Listed below are work function, net spin moment per atom, maximum atomic orbital moment and density of states near the Fermi level of 8 films with (001) faces. All values were calculated with PBEsol+SOC using VASP. All calculations use structures relaxed with PBEsol.

```
crystal        crystal structure                     film  work function (eV)  net moment per atom (μB)  max. orbital moment of an atom (μB)  DOS within 0.2 eV of the Fermi level (states/eV per atom)
TiNbCo(001)                    –  10 Å, Nb at the surface                 4.5                      0.41                                0.039                                                      1.340
TiVCo(001)                     –   10 Å, V at the surface                 3.8                      0.83                                0.016                                                      1.466
Ti2Co(001)                     –  10 Å, Ti at the surface                 4.2                      0.04                                0.001                                                      1.385
ZrTiCo(001)                    –  10 Å, Zr at the surface                 4.0                      0.54                                0.038                                                      1.125
AlFe4Si2(001)                  –  10 Å, Si at the surface                 4.5                      1.21                                0.053                                                      0.595
Co4Ni(001)                  C2/m                   10.5 Å                 4.6                      1.48                                0.124                                                      1.281
YMnS2(001)                     –  11 Å, Mn at the surface                 4.3                      1.08                                0.014                                                      0.414
Al3Fe4(001)                    –  10 Å, Al at the surface                 3.7                      1.11                                0.051                                                      0.725
```

Of all entries, Co4Ni(001) has the largest maximum atomic orbital moment (0.124 μB) and Ti2Co(001) the smallest (0.001 μB). Crystals with a larger maximum atomic orbital moment mostly have a larger net spin moment per atom as well. An exception is TiNbCo(001). Its maximum atomic orbital moment, 0.039 μB, is larger than that of YMnS2(001), 0.014 μB, but its net spin moment per atom, 0.41 μB, is smaller than the 1.08 μB of YMnS2(001). The maximum atomic orbital moment averages 0.024 μB among the 4 crystals that contain titanium and 0.060 μB among the rest.